### Crystals that contain indium: density and elastic constant C33

This table gives the density and elastic constant C33 of 12 crystals that contain indium. The values come from PET-MAD-S 1.6 calculations run in UPET.

```
crystal      structure  density (g/cm³)  C33 (GPa)
InAgAuSn          P3m1            9.772     119.83
Al5InP2N4         P3m1            3.664     133.99
Al3In2As3P2        R3m            4.128     134.42
Ga5In3As4N4       P3m1            5.935     175.81
YIn5N6            P31m            6.454     179.23
GaIn2N3          I-4m2            6.711     210.20
Ti4InGeC2        P-6m2            5.908     215.41
AlGa3In4N8         P-4            6.348     222.86
LuGaIn2O6           R3            7.860     235.54
InBP2             P3m1            4.293     254.13
InBPN              R3m            5.120     335.85
Y2Sc4InN7          R3m            5.455     370.87
```

The elastic constant C33 ranges from 119.83 GPa for InAgAuSn to 370.87 GPa for Y2Sc4InN7. In this table, the elastic constant C33 does not follow the density in any clear way. The mean elastic constant C33 is 163.76 GPa for the 3 crystals that contain aluminium. It is 232.99 GPa for the remaining crystals.